For 9 crystals that contain titanium, we calculated the elastic constant C12, minimum optical phonon frequency, Poisson's ratio and longitudinal speed of sound with SevenNet-0, using SevenNet. The results are collected in the following table.

| crystal | structure | C12 (GPa) | min. optical phonon at Γ (cm⁻¹) | Poisson's ratio | longitudinal speed of sound (km/s) |
|---|---|---|---|---|---|
| TiSnSO2 | P4/mmm | 129 | −314.36 | 0.270 | 6.27 |
| TiRuPb2O6 | Fm-3m | 129 | −127.21 | 0.393 | 5.09 |
| Ti4TeSe3 | P-6m2 | 46 | 73.13 | 0.279 | 4.79 |
| TiO2 | I4_1/amd | 155 | 80.71 | 0.373 | 8.03 |
| Ti3Mo2 | R-3m | 154 | 81.73 | 0.418 | 5.54 |
| ZrTiMoN3 | P3m1 | 197 | 86.75 | 0.391 | 6.68 |
| HfTiN2 | P4/mmm | 297 | 113.00 | 0.322 | 6.68 |
| TiNbCN | P3m1 | 167 | 132.28 | 0.304 | 8.02 |
| TiMoC | R3m | 112 | 204.57 | 0.295 | 6.45 |

The highest elastic constant C12 in the table belongs to HfTiN2, with 297 GPa, and the lowest to Ti4TeSe3, with 46 GPa. Crystals with a higher elastic constant C12 mostly have a higher longitudinal speed of sound as well. This does not hold for HfTiN2 and TiO2. The elastic constant C12 of HfTiN2 is higher (297 GPa against 155 GPa), but its longitudinal speed of sound of 6.68 km/s is lower than the 8.03 km/s of TiO2. The 3 crystals that contain nitrogen have a mean elastic constant C12 of 220 GPa, while the others average 121 GPa. Although TiO2 and Ti3Mo2 are close in elastic constant C12, at 155 GPa and 154 GPa, their longitudinal speed of sound is quite different (8.03 km/s and 5.54 km/s).

When a phonon frequency appears with a minus sign, read it as an imaginary frequency. The structure is then not stable in this form.